The table lists minimum direct gaps for 9 crystals of space group P-4m2, calculated with HSE06@PBE in GPAW 26.7.0. Relaxation was done separately, with PBE, ahead of these calculations. Unlike the other columns, the mean atomic mass needs no calculation: the formula fixes it.

| crystal | mean atomic mass (u) | minimum direct gap (eV) |
|---|---|---|
| LuNbO4 | 55 | 4.31 |
| Mg2SeS | 40 | 3.67 |
| Zn3CdTe2Se2 | 90 | 1.50 |
| MgZnTe2 | 86 | 2.25 |
| Zn2TeSe | 84 | 1.69 |
| GaAl3As4 | 56 | 1.99 |
| YNbO4 | 41 | 4.05 |
| GaAlAs2 | 62 | 1.57 |
| ZnCdSe2 | 84 | 1.56 |

As a rule, though not without exceptions, a crystal with a larger minimum direct gap has a lower mean atomic mass. Not every pair follows this. For MgZnTe2 the minimum direct gap is 2.25 eV, for GaAlAs2 it is 1.57 eV, yet the mean atomic mass of MgZnTe2, at 86 u, is higher than the 62 u of GaAlAs2. The 4 crystals that contain zinc have a mean minimum direct gap of 1.75 eV. The others average 3.12 eV.